Calculated gap between filled and empty levels, maximum shift of a host atom, defect formation energy and outward shift of the neighbours for selenium vacancies in crystals that contain selenium

The gap between filled and empty levels, maximum shift of a host atom, defect formation energy and outward shift of the neighbours of 17 selenium vacancies in crystals that contain selenium, calculated at the PBE+D3(BJ) level with VASP 6.6.1, are listed in the table.

| crystal | crystal structure | defect | gap between filled and empty levels (eV) | max. shift of a host atom (Å) | defect formation energy (eV) | mean outward shift of neighbours (Å) |
|---|---|---|---|---|---|---|
| GeSn3Se8 | P2/m | Se vacancy (site 1 of 4), cell of 23 atoms | 0.00 | 0.643 | 1.3 | -0.01 |
| SnSeS | P3m1 | Se vacancy (site 2 of 2), cell of 23 atoms | 0.02 | 0.645 | 1.3 | 0.00 |
| Sb2Se3 | Pnma | Se vacancy (1-fold site), cell of 39 atoms | 0.58 | 0.357 | 1.3 | -0.35 |
| GaInSe2 | R3m | Se vacancy (next to 3 In), −1.6% biaxial strain in the (0001) plane, cell of 27 atoms | 0.90 | 0.373 | 1.5 | -0.32 |
| Bi4Se3 | R-3m | Se vacancy (6-fold site), +0.8% biaxial strain in the (0001) plane, cell of 27 atoms | 0.00 | 0.141 | 1.6 | -0.11 |
| Sb2Te2Se | Cm | Se vacancy (site 2 of 3), cell of 29 atoms | 0.17 | 0.258 | 1.6 | -0.12 |
| BiSbTe2Se | Cm | Se vacancy (3-fold site), cell of 29 atoms | 0.19 | 0.562 | 1.8 | -0.15 |
| InSe | P-6m2 | Se vacancy (site 1 of 2), cell of 31 atoms | 0.36 | 0.283 | 2.3 | -0.28 |
| WSe2 | P6_3/mmc | Se vacancy, −4.5% biaxial strain in the (0001) plane, cell of 23 atoms | 0.61 | 0.092 | 2.4 | -0.07 |
| Ga4Se3S | P3m1 | Se vacancy (site 3 of 3), cell of 31 atoms | 0.35 | 0.222 | 2.8 | -0.22 |
| W3MoSe4S4 | Pmm2 | Se vacancy (next to 1 Mo and 2 W), cell of 23 atoms | 0.61 | 0.087 | 2.9 | -0.07 |
| Mo4Te2Se3S3 | Pm | Se vacancy (site 1 of 3), cell of 23 atoms | 0.00 | 0.093 | 3.0 | -0.03 |
| Al2SeS | P-6m2 | Se vacancy, cell of 31 atoms | 0.82 | 0.267 | 3.1 | -0.25 |
| Mo4TeSe4S3 | Cm | Se vacancy (site 4 of 4), cell of 23 atoms | 0.09 | 0.048 | 3.1 | -0.04 |
| WMo3Se8 | Pmm2 | Se vacancy (site 3 of 4), cell of 23 atoms | 0.23 | 0.057 | 3.2 | -0.05 |
| ZrHf2Se2S4 | C2/m | Se vacancy, cell of 26 atoms | 0.00 | 0.294 | 3.2 | 0.29 |
| WMoTeSe3 | P3m1 | Se vacancy (site 1 of 3), cell of 23 atoms | 0.28 | 0.096 | 3.5 | -0.08 |

In most cases, the outward shift of the neighbours is smaller where the gap between filled and empty levels is larger. An exception is provided by the Se vacancy in WSe2 and the Se vacancy in BiSbTe2Se: the Se vacancy in WSe2 has the larger gap between filled and empty levels (0.61 eV against 0.19 eV), yet its outward shift of the neighbours is larger (-0.07 Å against -0.15 Å). Neutral defects are considered, with energies referenced to the pure elements as the source and sink of atoms.